Minimum optical phonon frequency and band gap of crystals of space group I-4m2

Here you will find 17 crystals of space group I-4m2, each with its minimum optical phonon frequency and band gap as calculated in GPAW at the PBEsol level.

| crystal | min. optical phonon at Γ (cm⁻¹) | band gap (eV) |
|---|---|---|
| Hg3Te2S | 16.39 | 0.000 |
| ZnHg2Se3 | 21.74 | 0.000 |
| ZnHg2Te3 | 22.56 | 0.000 |
| Cd2HgTe2Se | 24.67 | 0.000 |
| Zn2HgSe2S | 29.63 | 0.412 |
| In2CuSbS2 | 32.03 | 0.000 |
| GaIn2SbAs2 | 39.23 | 0.000 |
| Ga2InSb3 | 41.64 | 0.000 |
| Cd3SeS2 | 43.02 | 0.772 |
| Ga3Sb2As | 50.17 | 0.000 |
| Al2GaSb3 | 55.16 | 0.731 |
| Al2BSbAs2 | 57.03 | 0.174 |
| RbZrFeAs2 | 64.49 | 0.000 |
| MgZn2SeS2 | 70.55 | 1.935 |
| ZrHfO4 | 126.57 | 4.024 |
| ZrGeO4 | 159.15 | 3.051 |
| Si2SnC3 | 181.96 | 1.043 |

A larger band gap tends to come with a higher minimum optical phonon frequency in this table. Zn2HgSe2S does not fit this tendency. Its band gap is larger than that of RbZrFeAs2 (0.412 eV against 0.000 eV), yet its minimum optical phonon frequency is lower (29.63 cm⁻¹ against 64.49 cm⁻¹). Cd3SeS2 and Al2BSbAs2 are a further exception. Cd3SeS2 has the larger band gap (0.772 eV against 0.174 eV), yet its minimum optical phonon frequency is lower (43.02 cm⁻¹ against 57.03 cm⁻¹). The minimum optical phonon frequency ranges from 16.39 cm⁻¹ for Hg3Te2S up to 181.96 cm⁻¹ for Si2SnC3.